**Computed density of states near the Fermi level and mean nearest-neighbour distance for crystals that contain copper**

For 13 crystals that contain copper, the table gives the density of states near the Fermi level and mean nearest-neighbour distance as obtained from LDA calculations carried out with SIESTA. The mean atomic mass is simply obtained from the formula, whereas the other values come from the calculations.

| crystal | structure | DOS within 0.2 eV of the Fermi level (states/eV per atom) | mean atomic mass (u) | mean nearest-neighbour distance (Å) |
|---|---|---|---|---|
| AlCuH4 | Cmmm | 0.0 | 15.8 | 1.7692 |
| Co5Ni2Cu | P3m1 | 1.0 | 59.4 | 2.3991 |
| Al3Cu2 | P-3m1 | 0.2 | 41.6 | 2.4423 |
| NiCu3 | P-6m2 | 0.5 | 62.3 | 2.4517 |
| TiCu4Ru | F-43m | 1.0 | 67.2 | 2.4644 |
| LiAlCu2 | Heusler | 0.3 | 40.3 | 2.4793 |
| Cu2Ir | I4/mmm | 0.9 | 106.4 | 2.5078 |
| Al4CuRu | I422 | 0.5 | 45.4 | 2.5298 |
| Cu3Ir | P6_3/mmc | 0.9 | 95.7 | 2.5334 |
| Cu3Pd | Cu3Au type | 0.4 | 74.3 | 2.5496 |
| AlCuPt2 | I-4m2 | 0.4 | 120.2 | 2.6296 |
| Al5CuAu4 | P-6m2 | 0.4 | 98.6 | 2.6396 |
| CuAuSn2 | Pmma | 0.3 | 124.5 | 2.6547 |

If the crystals are compared in pairs, the one with the larger mean nearest-neighbour distance mostly has the higher mean atomic mass too. The trend does not hold for LiAlCu2 and Co5Ni2Cu. With 2.4793 Å, LiAlCu2 has the larger mean nearest-neighbour distance (against 2.3991 Å for Co5Ni2Cu), but its mean atomic mass is lower: 40.3 u against 59.4 u. A further exception is found for Al4CuRu and TiCu4Ru. The mean nearest-neighbour distance of Al4CuRu is larger (2.5298 Å against 2.4644 Å), yet its mean atomic mass is lower (45.4 u against 67.2 u). Of the crystals listed, CuAuSn2 has the largest mean nearest-neighbour distance, 2.6547 Å, and AlCuH4 the smallest, 1.7692 Å. Cu2Ir and Al4CuRu have nearly the same mean nearest-neighbour distance (2.5078 Å and 2.5298 Å), but clearly different values of mean atomic mass, 106.4 u and 45.4 u.